Each row is one of 13 crystals of four elements. The columns hold density, Debye temperature and bulk modulus. The values come from SevenNet-0+D3(BJ) calculations run in SevenNet.

```
crystal,structure,density (g/cm³),elastic Debye temperature (K),bulk modulus (GPa)
Sc2SiGeO7,Cm,3.77,561.11,139.99
SrTaSbO6,F-43m,6.53,554.02,188.08
Hf2SiSnO8,Imm2,7.73,509.89,211.95
SrCaHf2O6,P4/mmm,6.99,492.92,169.62
NaZr2BiO6,P4/mmm,6.01,427.90,164.39
LiLa4GaO8,C2/m,6.75,413.16,111.12
Sr2ScTaO6,C2/m,6.25,388.52,151.84
Mg2Zn2CdO5,R3m,4.78,367.83,119.37
Ba2Hf2S5O,I4/mmm,5.92,308.38,82.97
Al4GaSb2P3,R3m,3.68,288.24,66.17
Li2HgGeO4,C222_1,5.70,280.32,68.59
K3NaTe2O8,P-3m1,3.53,243.90,31.37
Cs2GePbCl6,Fm-3m,3.83,166.23,26.51
```

A higher density tends to go with a higher bulk modulus. Compare LiLa4GaO8 with NaZr2BiO6. The density of LiLa4GaO8, 6.75 g/cm³, is higher than the 6.01 g/cm³ of NaZr2BiO6. The bulk modulus of LiLa4GaO8, 111.12 GPa, is lower than the 164.39 GPa of NaZr2BiO6. This goes against the tendency. For the 3 crystals that contain hafnium, the density averages 6.88 g/cm³. For all others it averages 5.08 g/cm³.